Calculated substitution energy, density of states near the Fermi level and change in volume per atom of point defects in crystals that contain platinum

Listed below are the substitution energy, density of states near the Fermi level and change in volume per atom of 13 point defects in crystals that contain platinum, as calculated using r2SCAN and the unnamed code.

| crystal | crystal structure | defect | substitution energy (eV) | DOS within 0.4 eV of the Fermi level (states/eV per atom) | change in volume (%) |
|---|---|---|---|---|---|
| Ni3Pt | Cu3Au type | Mn-doped, cell of 32 atoms | -0.909 | 1.08 | 0.75 |
| PtMo3 | Pm-3n | Ni-doped, cell of 32 atoms | 0.590 | 0.97 | -0.88 |
| MnPt8 | I4/mmm | Co-doped, cell of 27 atoms | -0.148 | 0.95 | -0.65 |
| FeNiPt2 | P4/mmm | Cu-doped, cell of 32 atoms | 0.363 | 0.58 | -0.34 |
| AlPt3 | Cu3Au type | Sn-doped, cell of 32 atoms | 1.354 | 0.56 | 1.37 |
| Sc4GaPt3 | R-3m | Si-doped, cell of 32 atoms | 0.226 | 0.55 | -0.25 |
| PtSe | P4_2/mmc | As-doped, cell of 32 atoms | 0.770 | 0.39 | -0.14 |
| Pt2Bi3Sb | R-3 | Al-doped, cell of 24 atoms | 0.658 | 0.38 | -0.87 |
| PtSn2 | fluorite | Au-doped, cell of 24 atoms | 1.338 | 0.35 | 1.40 |
| Al2NiPt | I4/mmm | Ga-doped, cell of 32 atoms | 2.570 | 0.34 | 0.38 |
| Mg2Pt | I4/mcm | Mn-doped, cell of 24 atoms | 0.510 | 0.30 | -0.68 |
| Ni3PtSi4 | Pm | Ag-doped, cell of 32 atoms | 2.676 | 0.29 | 2.48 |
| Zn3Al2Pt3 | Pm | Sn-doped, cell of 32 atoms | 1.898 | 0.28 | 2.12 |

The substitution energy tends to be lower where the density of states near the Fermi level is higher, although the trend is not strict. Not all crystals follow this pattern. The density of states near the Fermi level is higher for Sn-doped AlPt3 (0.56 states/eV per atom) than for Mn-doped Mg2Pt (0.30 states/eV per atom), whereas the substitution energy of Sn-doped AlPt3 (1.354 eV) is higher than that of Mn-doped Mg2Pt (0.510 eV). Another departure concerns Ni-doped PtMo3, whose density of states near the Fermi level of 0.97 states/eV per atom exceeds the 0.55 states/eV per atom of Si-doped Sc4GaPt3, while its substitution energy of 0.590 eV is higher than the 0.226 eV obtained for Si-doped Sc4GaPt3. The substitution energy ranges from -0.909 eV for Mn-doped Ni3Pt to 2.676 eV for Ag-doped Ni3PtSi4. The defects considered are in the neutral charge state. Their energies are given for atoms exchanged with the pure elements.